### Calculated mean nearest-neighbour distance and density for crystals that contain zirconium

Entries: 13 crystals that contain zirconium. Columns: mean nearest-neighbour distance and density, as calculated with PET-MAD-S 1.6 in UPET 0.3.1. Unlike the other columns, the mean atomic mass needs no calculation: the formula fixes it.

```
crystal      structure  mean nearest-neighbour distance (Å)  mean atomic mass (u)  density (g/cm³)
ZrW9             P-6m2                                2.768                   175           17.284
ZrPt              Cmcm                                2.774                   143           12.392
ZrTaGe2           Immm                                2.680                   104            9.699
ZrHf2SnSe8       I-42m                                2.619                   100            6.835
ZrWC              Fmmm                                2.415                    96           12.062
ZrTa2N3           C2/m                                2.162                    83           12.245
Zr2MoN        P6_3/mmc                                2.447                    73            7.555
ZrTiPb2O6         I4mm                                2.045                    65            7.951
Zr2TaNbN4         Pmm2                                2.228                    64            9.417
BaSrZrHfO6        R-3m                                2.250                    59            6.809
Ba2Zr6BCl17       I4/m                                2.558                    55            3.510
Ba2ZrTiO6         Amm2                                2.125                    51            6.019
ZrSiO4          P6_3mc                                1.672                    31            2.188
```

The mean nearest-neighbour distance is largest for ZrPt and smallest for ZrSiO4, at 2.774 Å and 1.672 Å. As a rule, though not without exceptions, a crystal with a higher mean atomic mass also has a larger mean nearest-neighbour distance. The comparison between ZrTa2N3 and Ba2Zr6BCl17 breaks the pattern. The mean atomic mass is 83 u for ZrTa2N3 and 55 u for Ba2Zr6BCl17, but the mean nearest-neighbour distance of ZrTa2N3, 2.162 Å, is smaller than the 2.558 Å found for Ba2Zr6BCl17.